Crystals of space group C2: calculated volume per atom, Young's modulus and longitudinal speed of sound

The values below are volume per atom, Young's modulus and longitudinal speed of sound of 12 crystals of space group C2, computed with PBE as implemented in the unnamed plane-wave code. PBE usually overestimates volumes slightly, so the resulting densities are slightly too low.

\begin{tabular}{lrrr}
\hline
crystal & volume per atom (Å³) & Young's modulus (GPa) & longitudinal speed of sound (km/s) \\
\hline
LuScSi2O7 & 12.290 & 176.12 & 7.09 \\
Ga6Sb2AsP3 & 24.135 & 97.86 & 4.89 \\
MgZn3Cd2O6 & 13.662 & 86.96 & 5.31 \\
Ga3In2As5 & 25.930 & 81.71 & 4.35 \\
Ga3In2Sb5 & 32.465 & 60.90 & 3.71 \\
Si2GeSnO8 & 16.263 & 46.66 & 3.82 \\
Ti2GeO6 & 18.249 & 32.35 & 3.49 \\
Ge2Se3S & 28.647 & 26.86 & 2.76 \\
ZnHg2Se3 & 27.243 & 22.51 & 1.94 \\
Zr2GeO6 & 21.729 & 22.13 & 2.72 \\
GeSn3F8 & 19.662 & 15.01 & 2.01 \\
Ge3SnF8 & 18.934 & 13.35 & 2.03 \\
\hline
\end{tabular}

The longitudinal speed of sound ranges from 1.94 km/s for ZnHg2Se3 to 7.09 km/s for LuScSi2O7. As a tendency, the longitudinal speed of sound grows with the Young's modulus across these crystals. The tendency does not hold for ZnHg2Se3 and Ge3SnF8. With 22.51 GPa against 13.35 GPa, ZnHg2Se3 leads in Young's modulus, while its longitudinal speed of sound of 1.94 km/s is lower than the 2.03 km/s of Ge3SnF8.